This entry gives band gap, mean nearest-neighbour distance, electronic permittivity and maximum zone-centre phonon frequency without LO shift for 8 crystals of two elements. The values come from PBE+D4 calculations in VASP.

| crystal | structure | band gap (eV) | mean nearest-neighbour distance (Å) | electronic relative permittivity | max. phonon at Γ, no LO shift (cm⁻¹) |
|---|---|---|---|---|---|
| SrF2 | fluorite | 6.819 | 2.5267 | 2.227 | 278.80 |
| MgCl2 | CdI2 type | 5.571 | 2.5033 | 2.849 | 347.54 |
| NaH | rock salt | 3.802 | 2.3963 | 3.119 | 529.89 |
| MgBr2 | CdI2 type | 4.382 | 2.6741 | 3.393 | 302.24 |
| MgI2 | CdI2 type | 3.492 | 2.9131 | 4.340 | 265.33 |
| AlN | wurtzite | 4.255 | 1.8866 | 4.496 | 727.04 |
| AlN | zinc blende | 3.318 | 1.8911 | 4.574 | 657.98 |
| BN | zinc blende | 4.466 | 1.5622 | 4.599 | 1046.39 |

Electronic permittivity ranges from 2.227 for SrF2 to 4.599 for BN. There is a tendency here. Crystals with a higher electronic permittivity usually have a higher maximum zone-centre phonon frequency without LO shift. MgI2 goes against this: its electronic permittivity is higher than that of MgCl2 (4.340 against 2.849), yet its maximum zone-centre phonon frequency without LO shift is lower (265.33 cm⁻¹ against 347.54 cm⁻¹). The mean electronic permittivity is 4.556 over the 3 crystals that contain nitrogen. Over the others it is 3.186. The series MgCl2 2.849, MgBr2 3.393, MgI2 4.340 replaces one element by the next one down its group. The electronic permittivity increases every time.

With PBE+D4, calculated band gaps tend to be smaller than measured.